Point defects in crystals that contain nickel: change in volume per atom, distance to the site's neighbours and density of states near the Fermi level

For a first look at point defects in crystals that contain nickel, the table shows the change in volume per atom, distance to the site's neighbours and density of states near the Fermi level of 11 of them, as calculated with LDA in VASP 6.6.1.

```
crystal      crystal structure                                             defect  change in volume (%)  mean distance to neighbours (Å)  DOS within 0.4 eV of the Fermi level (states/eV per atom)
NiCu2Au                   P2/m                                             25% Li                  -3.2                             2.54                                                       0.59
Ni4AgAuSn4                  Pm                                             25% As                  -3.1                             2.40                                                       0.40
Al4NiIr2Ru                R-3m                                             25% Fe                  -0.9                             2.55                                                       0.59
Al6NiAg2Pt                  Cm                                           5.56% Si                  -0.2                             2.82                                                       0.23
Co3Ni3Pt2                P-4m2  8.33% Cu, +0.8% biaxial strain in the (001) plane                   0.1                             2.55                                                       1.31
Al8Co3Ni4Rh             P4/mmm                                           6.25% Cd                   1.6                             2.71                                                       0.50
Ni2Cu2N                 P4/mmm                                             25% Al                   1.9                             1.92                                                       0.45
Co2NiSi6                 P-3m1                                           16.7% Ge                   2.4                             2.55                                                       0.24
TiNiSi2                 P4/mmm                                             25% Pd                   3.1                             2.67                                                       0.48
MnNiP                    P-62m                         Sb-doped, cell of 27 atoms                   4.3                             2.43                                                       0.80
NiSi2                 fluorite                         Au-doped, cell of 24 atoms                   4.8                             2.50                                                       0.32
```

- The largest change in volume per atom belongs to Au-doped NiSi2 (4.8 %), and the smallest to NiCu2Au with 25% Li (-3.2 %).
- If you compare the change in volume per atom with the density of states near the Fermi level, no clear pattern shows up in this table.
- We can split the table into two groups: 3 crystals that contain silicon, with a mean change in volume per atom of 3.4 %, and the rest, with a mean of 0.1 %.